# Table of elastic constant C33 and Poisson's ratio for crystals of four elements

This log entry collects the elastic constant C33 and Poisson's ratio of 9 crystals of four elements, calculated at the PBEsol level in VASP.

| crystal | C33 (GPa) | Poisson's ratio |
|---|---|---|
| GaCoAgAu (P4mm) | 162 | 0.370 |
| GaInCu2O4 (R-3m) | 413 | 0.364 |
| BaCa2AsP (P4mm) | 41 | 0.362 |
| MnFeNiPd (P4mm) | 254 | 0.311 |
| Cs2CuSbF6 (P4/mmm) | 17 | 0.298 |
| Cs2TiAg2Te4 (P4_2/mcm) | 30 | 0.277 |
| BaCaHf2O6 (P4/mmm) | 365 | 0.269 |
| Ba2TiPbO6 (P4/mmm) | 261 | 0.252 |
| CsMg4As2P (P4/mmm) | 41 | 0.216 |

Plotted against each other, Poisson's ratio and elastic constant C33 scatter without a clear trend in this set. Looking down the Poisson's ratio column, the values run from 0.216 for CsMg4As2P to 0.370 for GaCoAgAu. Similar Poisson's ratio does not mean similar elastic constant C33 here. GaCoAgAu (0.370) and GaInCu2O4 (0.364) reach 162 GPa and 413 GPa respectively. Among the 3 crystals that contain caesium, the mean Poisson's ratio comes to 0.264, while the others have a mean of 0.321.